### Table of maximum atomic spin moment and density of states near the Fermi level for point defects in crystals that contain cobalt

For 8 point defects in crystals that contain cobalt, the maximum atomic spin moment and density of states near the Fermi level were computed with r2SCAN, using the unnamed code. The results are given in the table. We took the structures as relaxed with PBEsol and did not relax them again.

| crystal | crystal structure | defect | max. spin moment of an atom (μB) | DOS within 0.4 eV of the Fermi level (states/eV per atom) |
|---|---|---|---|---|
| CoRh | WC type | Rh vacancy, +2% biaxial strain in the (0001) plane, cell of 35 atoms | 2.2 | 0.9 |
| Co2NiPt | Pmmm | C interstitial, cell of 33 atoms | 2.1 | 0.8 |
| Co3IrRu | Cm | 25% Cu | 2.0 | 1.0 |
| Co3Ir | P-6m2 | Co-on-Ir antisite, cell of 36 atoms | 2.0 | 0.9 |
| Co | hcp | 4.17% Zn | 1.9 | 0.8 |
| Co6Ru | C2/m | 16.7% Al | 1.8 | 0.8 |
| Co3S4 | Fd-3m | S vacancy, cell of 27 atoms | 1.7 | 0.5 |
| ThCo2Si2 | I4/mmm | Al-doped, cell of 25 atoms | 0.7 | 0.6 |

The density of states near the Fermi level and the maximum atomic spin moment tend to go together in this table: a higher density of states near the Fermi level usually comes with a larger maximum atomic spin moment. Compare Co3IrRu with 25% Cu with the Rh vacancy in CoRh. Although Co3IrRu with 25% Cu has the higher density of states near the Fermi level (1.0 states/eV per atom versus 0.9 states/eV per atom), its maximum atomic spin moment of 2.0 μB is smaller than the 2.2 μB of the Rh vacancy in CoRh. The maximum atomic spin moment ranges from 0.7 μB for Al-doped ThCo2Si2 to 2.2 μB for the Rh vacancy in CoRh.